Arsenic vacancies: calculated maximum gap near the Fermi level and outward shift of the neighbours

Calculated values only: maximum gap near the Fermi level and outward shift of the neighbours of 8 arsenic vacancies, obtained with VASP at the PBE level.

| crystal | crystal structure | defect | max. gap near the Fermi level (eV) | mean outward shift of neighbours (Å) |
|---|---|---|---|---|
| AlInAsP | R3m | As vacancy, cell of 27 atoms | 1.02 | -0.244 |
| In3AsP2 | Imm2 | As vacancy, cell of 29 atoms | 0.60 | -0.234 |
| Al5GaInAs7 | Cm | As vacancy (site 7 of 7), cell of 27 atoms | 0.40 | -0.162 |
| GaInSbAs | R3m | As vacancy, cell of 27 atoms | 0.35 | -0.225 |
| GaInAs2 | R3m | As vacancy (next to 1 Ga and 3 In), cell of 27 atoms | 0.28 | -0.233 |
| Al2SbAs | Cm | As vacancy (site 2 of 2), cell of 31 atoms | 0.28 | -0.221 |
| Al2Ga4As3P3 | Cm | As vacancy (next to 2 Al and 2 Ga), cell of 35 atoms | 0.24 | -0.189 |
| Ga5As4P | R3m | As vacancy (site 4 of 4), cell of 29 atoms | 0.23 | -0.261 |

The outward shift of the neighbours ranges from -0.261 Å for the As vacancy in Ga5As4P to -0.162 Å for the As vacancy in Al5GaInAs7. No clear relation between maximum gap near the Fermi level and outward shift of the neighbours shows up in this table. Splitting the table, the 4 crystals that contain aluminium give a mean outward shift of the neighbours of -0.204 Å, and the remaining ones -0.238 Å.